**Calculated surface energy and mean nearest-neighbour distance of films with (10-10) faces**

For 17 films with (10-10) faces, the surface energy and mean nearest-neighbour distance below were calculated with MACE-MPA-0+D3(BJ) in MACE 0.3.16.

| crystal | crystal structure | film | surface energy (J/m²) | mean nearest-neighbour distance (Å) |
|---|---|---|---|---|
| CaMgO2(10-10) | R-3m | 4.6 Å | 2.0 | 2.06 |
| MgZnO2(10-10) | R-3m | 5.2 Å | 2.0 | 1.95 |
| GaN(10-10) | wurtzite | 13.8 Å | 1.9 | 1.91 |
| Mg5ZnO6(10-10) | P31m | 9.9 Å | 1.7 | 1.94 |
| ScInO3(10-10) | P6_3/mmc | 6.0 Å | 1.3 | 2.08 |
| AlInO3(10-10) | P6_3/mmc | 8.5 Å | 1.2 | 1.91 |
| Sc2GaInO6(10-10) | P-3m1 | 5.8 Å | 1.2 | 2.01 |
| RhAgO2(10-10) | P6_3/mmc | 10.6 Å | 1.2 | 2.04 |
| CdO(10-10) | wurtzite | 9.4 Å | 0.9 | 2.16 |
| AlInCu2O4(10-10) | P-3m1 | 13.3 Å | 0.7 | 1.90 |
| InP(10-10) | wurtzite | 3.6 Å | 0.6 | 2.51 |
| GaSb(10-10) | wurtzite | 7.6 Å | 0.6 | 2.62 |
| Al3In3Sb2AsP3(10-10) | P31m | 6.3 Å | 0.5 | 2.46 |
| Zn2CdSe3(10-10) | P6_3mc | 10.6 Å | 0.4 | 2.47 |
| MgZnCdTe3(10-10) | P6_3mc | 11.6 Å | 0.3 | 2.71 |
| Cs2ScCoBr6(10-10) | P-3m1 | 6.6 Å | 0.2 | 2.85 |
| CsICl2(10-10) | R-3m | 5.4 Å | 0.2 | 2.81 |

- As a tendency, the surface energy is lower where the mean nearest-neighbour distance is larger.
- The tendency does not hold for CaMgO2(10-10) against AlInCu2O4(10-10). With a mean nearest-neighbour distance of 2.06 Å against 1.90 Å, CaMgO2(10-10) still has a surface energy of 2.0 J/m², which is higher than the 0.7 J/m² of AlInCu2O4(10-10).
- The largest mean nearest-neighbour distance belongs to Cs2ScCoBr6(10-10), at 2.85 Å, and the smallest mean nearest-neighbour distance to AlInCu2O4(10-10), at 1.90 Å.